Each row is one of 18 crystals that contain oxygen, with its volume per atom and maximum zone-centre phonon frequency without LO shift as calculated with PET-OMat-S in UPET.

<table>
<tr><th>crystal</th><th>structure</th><th>volume per atom (Å³)</th><th>max. phonon at Γ, no LO shift (cm⁻¹)</th></tr>
<tr><td>AlBiO3</td><td>R3c</td><td>11.4</td><td>697</td></tr>
<tr><td>LaRu2BiO6</td><td>P4/mmm</td><td>12.6</td><td>695</td></tr>
<tr><td>PtO2</td><td>Pnnm</td><td>11.0</td><td>660</td></tr>
<tr><td>BaSrV2O6</td><td>P-6m2</td><td>13.9</td><td>667</td></tr>
<tr><td>Li2VAlO4</td><td>Pmmn</td><td>10.2</td><td>732</td></tr>
<tr><td>LaZnTlMoO6</td><td>F-43m</td><td>13.1</td><td>771</td></tr>
<tr><td>Li2NbBiO6</td><td>Fm-3m</td><td>13.6</td><td>837</td></tr>
<tr><td>SnO2</td><td>fluorite</td><td>11.4</td><td>504</td></tr>
<tr><td>MgVSbO6</td><td>Cm</td><td>12.2</td><td>907</td></tr>
<tr><td>Zr2HfNbO8</td><td>Pmm2</td><td>11.3</td><td>656</td></tr>
<tr><td>MnCrC2O6</td><td>R-3</td><td>10.6</td><td>1364</td></tr>
<tr><td>GaPb2BiO6</td><td>P4/mmm</td><td>14.1</td><td>683</td></tr>
<tr><td>BaSrMn2O6</td><td>P-6m2</td><td>13.8</td><td>652</td></tr>
<tr><td>Ti3VO8</td><td>C222</td><td>11.7</td><td>777</td></tr>
<tr><td>SnO2</td><td>C222_1</td><td>23.3</td><td>881</td></tr>
<tr><td>ZrTi2NbO8</td><td>C222</td><td>13.0</td><td>773</td></tr>
<tr><td>Na3VO4</td><td>I-42m</td><td>15.5</td><td>790</td></tr>
<tr><td>LaYTi2O6</td><td>I-42m</td><td>12.1</td><td>600</td></tr>
</table>

Here the volume per atom doesn't say much about the maximum zone-centre phonon frequency without LO shift, and the two don't line up in any clear way. Nothing in the table has a maximum zone-centre phonon frequency without LO shift above that of MnCrC2O6, 1364 cm⁻¹, or below that of SnO2 (fluorite), 504 cm⁻¹.